### Table of calculated band gap and mean nearest-neighbour distance: crystals of space group I4_1md

The values in this table come from LDA calculations in CP2K and cover the band gap and mean nearest-neighbour distance of 7 crystals of space group I4_1md. The mean atomic mass in the table follows from the formula and is not a calculated result.

```
crystal  band gap (eV)  mean atomic mass (u)  mean nearest-neighbour distance (Å)
Ga2TeS2            1.9                 66.23                                 2.33
Ga2S3              2.4                 47.13                                 2.23
GeSnO4             1.3                 42.56                                 1.89
VGeS4              0.0                 41.97                                 2.26
TiSnO4             1.5                 38.43                                 1.95
MgZnF4             4.4                 27.61                                 1.98
CaMgHN             1.5                 19.85                                 2.20
```

Across these crystals, knowing the band gap tells little about the mean nearest-neighbour distance. The largest band gap belongs to MgZnF4 (4.4 eV), the smallest to VGeS4 (0.0 eV).